**Crystals that contain lead: minimum optical phonon frequency, mean nearest-neighbour distance, maximum zone-centre phonon frequency without LO shift and formation energy**

For 8 crystals that contain lead, the table gives the minimum optical phonon frequency, mean nearest-neighbour distance, maximum zone-centre phonon frequency without LO shift and formation energy as obtained from PET-OMat-S calculations carried out with UPET 0.3.1.

| crystal | structure | min. optical phonon at Γ (cm⁻¹) | mean nearest-neighbour distance (Å) | max. phonon at Γ, no LO shift (cm⁻¹) | formation energy (eV/atom) |
|---|---|---|---|---|---|
| Si2PbN4 | I-42d | 103.24 | 1.813 | 887.92 | −0.3130 |
| Zr2Pb3S7 | I4/mmm | −106.33 | 2.634 | 364.46 | −0.8583 |
| Pb2BiPS6 | C2/m | −92.62 | 2.472 | 309.39 | −0.1354 |
| CdCu2PbTeS3 | Cm | 48.66 | 2.422 | 263.04 | −0.2700 |
| Ge3Pb | P-6m2 | 29.41 | 2.558 | 246.38 | 0.1734 |
| Zr2Pb3Se7 | I4/mmm | −88.20 | 2.753 | 237.07 | −0.7003 |
| SnPb3Te2S2 | P4/mmm | −123.28 | 3.122 | 181.22 | −0.3626 |
| Cs2Pb2I3Br3 | Pmmm | −32.82 | 3.318 | 109.21 | −1.2796 |

Of the crystals listed, Ge3Pb has the highest formation energy, 0.1734 eV/atom, and Cs2Pb2I3Br3 the lowest, −1.2796 eV/atom. On the whole, the mean nearest-neighbour distance is smaller where the formation energy is higher. An exception is found in Ge3Pb and Si2PbN4, where the crystal with the higher formation energy, Ge3Pb (0.1734 eV/atom against −0.3130 eV/atom), has the larger mean nearest-neighbour distance, 2.558 Å against 1.813 Å.

The phonon frequencies are collected in the table. Following common practice, an imaginary frequency is written with a negative sign, and its presence means that this form of the structure is not stable.